# The density and elastic constant C33 of crystals that contain vanadium, as calculated

For 11 crystals that contain vanadium, I calculated the density and elastic constant C33 with PET-OMAD-S in UPET, and the results are in the table below.

```
crystal          density (g/cm³)  C33 (GPa)
VAlC2 (P3m1)                 4.1     310.52
Li2NbVO6 (R3)                4.2     204.98
Ti4VC5 (R-3m)                5.2     444.16
VZn2InAs4 (I-4)              5.3      79.46
V2B (CdI2 type)              5.6     360.52
NbVC2 (P-6)                  6.4     556.54
Zr2VC3 (P-3m1)               6.6     439.02
Nb3VSiC3 (P3m1)              7.0     341.52
TaNb2V3C6 (P-6)              7.5     566.24
VMoC (I-4m2)                 7.6     159.20
VWCO (P3m1)                  9.6     402.31
```

Between the density and the elastic constant C33 there is no clear connection in these results. Although TaNb2V3C6 and VMoC are nearly matched in density (7.5 g/cm³ and 7.6 g/cm³), their elastic constant C33 is quite different, 566.24 GPa for TaNb2V3C6 and 159.20 GPa for VMoC. The highest density belongs to VWCO (9.6 g/cm³), while VAlC2 has the lowest (4.1 g/cm³).